## Computed values of net spin moments per atom for crystals of four elements

CP2K calculations at the PBE level were carried out for 8 crystals of four elements, and the resulting net spin moments per atom are tabulated below. The geometries used here had been relaxed with PBEsol. Unlike the other values, the mean atomic mass follows from the chemical formula.

```
crystal      structure  mean atomic mass (u)  net moment per atom (μB)
LaTiAl2O6        I-42m                    34                       0.1
Fe2CoNiB2         Pma2                    42                       0.8
Sr2MnSnO6         I4/m                    44                       0.3
Sr2NiTeO6         I4/m                    46                       0.2
SrRu2PbO6        Fm-3m                    59                       0.0
MnAg2GeSe4       I-42m                    82                       0.6
MgCo3Ni3Sn6       Cmm2                    84                       0.1
MnPtTeSe          Pma2                   114                       0.9
```

The mean atomic mass and the net spin moment per atom do not appear to be related in any clear way here. Among the crystals listed, MnPtTeSe has the largest net spin moment per atom, at 0.9 μB, and SrRu2PbO6 the smallest, at 0.0 μB. A mean net spin moment per atom of 0.1 μB is found for the 4 crystals that contain oxygen, compared with 0.6 μB for the remainder.